Effective electron mass, density and shear modulus in a set of crystals of space group I-4m2

I used the unnamed code with PBEsol to calculate the effective electron mass, density and shear modulus of 11 crystals of space group I-4m2, and the table lists the results.

```
crystal,electron mass (mₑ),density (g/cm³),shear modulus (GPa)
Al2CuAsS2,0.256,3.63,35.94
ZrHfSi2S8,0.352,3.91,43.81
Al2CuAsSe2,0.134,4.45,31.72
Mg2Zn2CdSe5,0.125,4.57,19.14
Zn5Se2S3,0.134,4.72,32.08
Al2CuAsTe2,0.149,4.87,28.87
AlGa2Sb3,0.028,5.12,30.58
Cd5S4O,0.090,5.19,16.53
Cd5TeSe2S2,0.060,5.45,15.68
Lu2VAsO8,2.103,6.64,59.66
Hf2SiGeO8,0.544,7.24,97.62
```

A larger effective electron mass usually goes together with a higher shear modulus in this table. Mg2Zn2CdSe5 does not fit this tendency: its effective electron mass is larger than that of AlGa2Sb3 (0.125 mₑ against 0.028 mₑ), yet its shear modulus is lower (19.14 GPa against 30.58 GPa). Each step down the group in Al2CuAsS2 35.94 GPa, Al2CuAsSe2 31.72 GPa, Al2CuAsTe2 28.87 GPa brings a decrease in shear modulus.